### Volume per atom and formation energy of crystals of space group Pm that contain silicon

The volume per atom and formation energy of 18 crystals of space group Pm that contain silicon were calculated with PBE, using CP2K, and are collected in the table.

| crystal | volume per atom (Å³) | formation energy (eV/atom) |
|---|---|---|
| Zr3PtSi4 | 17.515 | -0.696 |
| ZrHf3Si4 | 17.301 | -0.873 |
| Zr3TiSi4 | 17.108 | -0.883 |
| Zr4CoPt3Si4 | 16.101 | -1.089 |
| PdIr3Si2Ge2 | 15.441 | -0.473 |
| Ti3NbSi3Ge | 15.435 | -0.463 |
| CoPt3Si2Ge2 | 15.220 | -0.492 |
| ZrCoPt2Si4 | 15.072 | -0.525 |
| TaNiSiGe | 14.850 | -0.236 |
| NiPd2RuSi4 | 13.996 | -0.532 |
| Ti2V2NiSi3 | 13.955 | -0.520 |
| Si3P2N2 | 13.690 | -0.271 |
| Ni2PdIrSi4 | 13.576 | -0.519 |
| Ni2PtRuSi4 | 13.498 | -0.552 |
| Ni3PdSi4 | 13.016 | -0.457 |
| Ni3PdPt2Si2 | 12.988 | -0.450 |
| Si5C3 | 12.809 | 0.268 |
| Ge2SiN4 | 12.060 | -0.343 |

The lowest formation energy in the table is that of Zr4CoPt3Si4 (-1.089 eV/atom), and the highest formation energy is that of Si5C3 (0.268 eV/atom). Crystals with a higher formation energy tend to have a smaller volume per atom. Ti3NbSi3Ge and Ni2PtRuSi4 run counter to this trend. The formation energy is -0.463 eV/atom for Ti3NbSi3Ge and -0.552 eV/atom for Ni2PtRuSi4, whereas the volume per atom is 15.435 Å³ and 13.498 Å³, so that the volume per atom of Ti3NbSi3Ge is larger despite its higher formation energy. Likewise, PdIr3Si2Ge2 has a higher formation energy than NiPd2RuSi4 (-0.473 eV/atom and -0.532 eV/atom, respectively), while the volume per atom of PdIr3Si2Ge2 (15.441 Å³) is larger than that of NiPd2RuSi4 (13.996 Å³). For the 5 crystals that contain zirconium, the formation energy averages -0.813 eV/atom. The other crystals average -0.388 eV/atom.